Band gaps for a set of crystals of space group Cm

G0W0@PBE calculations in VASP give the band gaps of the 8 crystals of space group Cm listed here. The crystal structures come from an earlier relaxation with PBEsol. The mean atomic mass needs no calculation beyond the formula.

```
crystal     mean atomic mass (u)  band gap (eV)
AlGa5As2P4                  54.1          2.024
BaSrTi2O6                   41.7          3.621
Rb2IBrO6                    47.4          4.753
Al4In2As5P                  61.9          2.021
YAlGaN3                     37.9          3.456
Na3Cu5O4                    37.6          1.896
MgZn3O4                     35.6          2.716
Al4As3P                     45.5          2.377
```

Of all entries, Rb2IBrO6 has the largest band gap (4.753 eV) and Na3Cu5O4 the smallest (1.896 eV). No clear link between mean atomic mass and band gap appears in these data. For the 3 crystals that contain phosphorus, the mean band gap is 2.141 eV. For the rest it is 3.288 eV.

The calculations do not settle whether these crystals can be made, and some of them have never existed outside paper.